## Computed density, elastic constant C44, elastic constant C13 and Poisson's ratio for a set of crystals that contain magnesium

This table gathers calculated values of the density, elastic constant C44, elastic constant C13 and Poisson's ratio for 14 crystals that contain magnesium. All of them come from PET-OMat-S+D3(BJ) calculations run in UPET.

\begin{tabular}{lrrrrr}
\hline
crystal & structure & density (g/cm³) & C44 (GPa) & C13 (GPa) & Poisson's ratio \\
\hline
Mg2SeS & P-4m2 & 2.762 & 23.12 & 47.4 & 0.3641 \\
Mg2PI & R3m & 2.962 & 4.19 & 9.9 & 0.3520 \\
Mg2TeS & P3m1 & 3.184 & 11.20 & 32.6 & 0.3713 \\
Mg3TeSeS & P3m1 & 3.224 & 11.25 & 35.1 & 0.3726 \\
Mg2AsI & R3m & 3.404 & 5.18 & 8.4 & 0.3359 \\
Mg4Te3Se & P3m1 & 3.730 & 9.22 & 28.7 & 0.3736 \\
MgCdGe2P4 & I-4 & 3.836 & 46.74 & 56.3 & 0.2916 \\
CsRbMgSe2 & P-4m2 & 3.842 & 9.33 & 17.4 & 0.3314 \\
MgZn2SeS2 & P3m1 & 3.846 & 18.14 & 40.7 & 0.3367 \\
MgBr2 & CdI2 type & 3.877 & 5.34 & 9.8 & 0.2909 \\
Mg4ZnO5 & I4/mmm & 4.252 & 127.49 & 104.0 & 0.2222 \\
MgZn2Te2Se & I-4m2 & 4.880 & 22.38 & 39.5 & 0.3287 \\
MgSn2I6 & P-31m & 4.958 & 15.72 & 22.6 & 0.3333 \\
MgSnN2 & R-3m & 6.341 & 101.70 & 55.5 & 0.2073 \\
\hline
\end{tabular}

- Among all entries, Mg4Te3Se shows the highest Poisson's ratio and MgSnN2 the lowest Poisson's ratio, with values of 0.3736 and 0.2073 respectively.
- The two properties tend to move in opposite directions: where the Poisson's ratio is higher, the density is usually lower.
- The tendency does not hold for Mg4Te3Se and Mg2PI. Here the crystal with the higher Poisson's ratio is Mg4Te3Se (0.3736 against 0.3520), but the density of Mg4Te3Se (3.730 g/cm³) is higher than that of Mg2PI (2.962 g/cm³).
- Another case that does not follow the tendency involves MgSn2I6 and MgCdGe2P4. The Poisson's ratio of MgSn2I6 is higher (0.3333 against 0.2916), but its density of 4.958 g/cm³ is higher than that of MgCdGe2P4, which is 3.836 g/cm³.